Here we compare 14 crystals of space group P-6m2 that contain arsenic by their density and volume per atom. The values are not measured but calculated, with PBE in VASP.

| crystal | density (g/cm³) | volume per atom (Å³) |
|---|---|---|
| Mg3BiAs2P | 3.64 | 30.16 |
| Hg6AsP | 10.75 | 25.28 |
| BaLa3As3S | 4.77 | 35.29 |
| KHfAsCl2 | 3.94 | 30.66 |
| MgMn6Al3As3 | 5.84 | 14.43 |
| Ag6AsP | 8.34 | 18.75 |
| Sr2Ag2SbAs | 5.94 | 27.39 |
| Al4AsPS3 | 2.91 | 19.69 |
| Al4AsPO3 | 3.32 | 14.57 |
| Fe2AsP | 7.02 | 12.87 |
| Al4AsPSe3 | 3.75 | 22.19 |
| LaSb2As3 | 6.26 | 26.85 |
| Al4AsPTe3 | 4.11 | 26.76 |
| La4As2O3 | 6.05 | 22.98 |

No crystal in the table exceeds BaLa3As3S in volume per atom, which reaches 35.29 Å³ there, and none falls below Fe2AsP, at 12.87 Å³. Ordering the crystals by density does not bring any evident order to their volume per atom. Density follows directly from two quantities: the mean atomic mass and the volume per atom. Dividing the first, in u, by the second, in Å³, and multiplying by 1.6605 yields g/cm³. With a density of 5.84 g/cm³, MgMn6Al3As3 is very close to Sr2Ag2SbAs, at 5.94 g/cm³. The volume per atom is another matter: 14.43 Å³ for MgMn6Al3As3, 27.39 Å³ for Sr2Ag2SbAs.